Density, lattice parameter a and formation energy of crystals of space group P-3m1 that contain nitrogen: calculated values

In the table, calculated values of the density, lattice parameter a and formation energy are given for 10 crystals of space group P-3m1 that contain nitrogen. The calculations were performed with UPET 0.3.1 at the PET-OMat-S+D3(BJ) level.

```
crystal  density (g/cm³)   a (Å)  formation energy (eV/atom)
YIn5N6               7.9  3.3431                      −0.230
YAl5N6               4.6  2.9583                      −1.357
YGa5N6               7.0  3.0936                      −0.397
Al2InN3              6.0  2.9998                      −0.785
Sc2InN3              5.8  3.2256                      −1.358
Hf2CN4               8.3  3.5074                      −1.282
ScInN2               6.5  3.2391                      −0.994
Ga2InN3              7.7  3.1014                      −0.040
Y2InN3               6.7  3.4257                      −1.265
Hf2SN2               9.9  3.5654                      −1.935
```

Crystals with a larger lattice parameter a tend to have a higher density as well. A departure from this tendency is seen for Sc2InN3 and YGa5N6. Although the lattice parameter a of Sc2InN3 (3.2256 Å) is larger than that of YGa5N6 (3.0936 Å), its density is lower, at 5.8 g/cm³ against 7.0 g/cm³. The largest lattice parameter a in the table is found for Hf2SN2 (3.5654 Å), and the smallest for YAl5N6 (2.9583 Å).